We calculate the work function, density of states near the Fermi level and surface energy of 8 films with (001) faces with r2SCAN+SOC, using the unnamed code, and collect the results in the table below.

\begin{tabular}{lrrrrr}
\hline
crystal & crystal structure & film & work function (eV) & DOS within 0.2 eV of the Fermi level (states/eV per atom) & surface energy (J/m²) \\
\hline
InTe(001) & rock salt & 18.9 Å & 4.39 & 0.43 & 0.3 \\
Pd(001) & fcc & 9.8 Å & 5.07 & 1.91 & 1.7 \\
HfC(001) & rock salt & 7.0 Å & 3.82 & 0.14 & 1.9 \\
Pt(001) & fcc & 5.9 Å & 5.64 & 1.66 & 2.1 \\
Ta4NbC4(001) & I4/m & 4.4 Å & 3.46 & 0.50 & 2.1 \\
Nb(001) & bcc & 11.4 Å & 3.48 & 1.13 & 2.5 \\
Nb2W(001) & I4/mmm & 19.4 Å & 3.84 & 0.97 & 2.6 \\
ThB12(001) & Fm-3m & 11.3 Å & 4.96 & 0.27 & 3.6 \\
\hline
\end{tabular}

ThB12(001) has the highest surface energy in the table, 3.6 J/m², and InTe(001) has the lowest, 0.3 J/m². In this table the surface energy does not follow the work function in any clear way.